In the table, 8 crystals that contain lead are listed together with their band gaps, obtained from HSE06@PBE calculations performed in GPAW. These calculations start from structures relaxed with a different method, r2SCAN. The column of mean atomic mass is given for reference and follows from the formula alone.

| crystal | structure | mean atomic mass (u) | band gap (eV) |
|---|---|---|---|
| PbZrO3 | Pnma | 69.28 | 3.81 |
| SrSn2PbO6 | P4/mmm | 62.82 | 3.18 |
| SnPbO3 | P4mm | 74.78 | 2.60 |
| ZnSn2PbO6 | R3 | 60.60 | 1.92 |
| Mg3Zn2Pb3S8 | C2/m | 67.61 | 1.51 |
| Cs2SnPbBr6 | P4/mmm | 107.12 | 1.45 |
| HgPb3S4 | P3m1 | 118.80 | 1.43 |
| Pb4Te2SeS | C2/m | 149.38 | 0.92 |

Of the crystals listed, PbZrO3 has the largest band gap, 3.81 eV, and Pb4Te2SeS has the smallest band gap, 0.92 eV. When the crystals are compared in pairs, the one with the larger band gap usually has the lower mean atomic mass. A counterexample is PbZrO3, whose band gap (3.81 eV) is larger than that of ZnSn2PbO6 (1.92 eV) but whose mean atomic mass (69.28 u) is higher than the value for ZnSn2PbO6 (60.60 u). For the subset of 4 crystals that contain oxygen, the average band gap amounts to 2.88 eV, whereas the other crystals average 1.33 eV.

Some of these crystals exist only on paper, and calculations of this kind do not indicate whether the others can be made.